# Net spin moment per atom, density of states near the Fermi level and degree of spin polarisation near the Fermi level calculated for crystals that contain chromium

Using CP2K 2026.2 with LDA, we calculated the net spin moment per atom, density of states near the Fermi level and degree of spin polarisation near the Fermi level of 11 crystals that contain chromium. The table summarizes the values. The structures used here come from an earlier relaxation with PBEsol. The mean atomic mass column follows from the chemical formula and does not depend on the calculations.

```
crystal	net moment per atom (μB)	mean atomic mass (u)	DOS within 0.2 eV of the Fermi level (states/eV per atom)	degree of spin polarisation (%)
CrSn2 (P6_422)	0.88	96.5	0.71	7.11
CrSb (NiAs type)	1.35	86.9	0.55	27.85
CrFeSiGe (P2_1)	0.39	52.1	0.83	24.65
CrMoSi2 (P2_1)	0.25	51.0	0.78	14.93
CrGe2S3 (Immm)	0.67	48.9	0.26	99.82
MnCrP2 (Pnnm)	0.15	42.2	0.66	2.32
Cr2CdSiO6 (P-3m1)	0.45	34.0	0.42	21.12
Ti2CrN3 (Immm)	0.32	31.6	0.37	15.38
TiCr3O6 (R3)	0.20	30.0	0.39	99.23
CrO2 (P4_2/mnm)	0.67	28.0	0.25	100.00
ScCrH2 (Pmmm)	0.55	24.7	0.42	12.27
```

The density of states near the Fermi level ranges from 0.25 states/eV per atom for CrO2 to 0.83 states/eV per atom for CrFeSiGe. The density of states near the Fermi level and the mean atomic mass mostly move in the same direction. A crystal with a higher density of states near the Fermi level usually also has a higher mean atomic mass. One exception: ScCrH2 has a higher density of states near the Fermi level than CrGe2S3 (0.42 states/eV per atom against 0.26 states/eV per atom), while the mean atomic mass of ScCrH2 is lower (24.7 u against 48.9 u). CrFeSiGe and CrSn2 likewise go against the tendency. With a density of states near the Fermi level of 0.83 states/eV per atom, CrFeSiGe is above CrSn2 at 0.71 states/eV per atom. Even so, the mean atomic mass of CrFeSiGe is lower: 52.1 u against 96.5 u. Splitting the table by whether the crystals contain silicon gives 3 crystals with a mean density of states near the Fermi level of 0.68 states/eV per atom, and a mean of 0.45 states/eV per atom for the rest.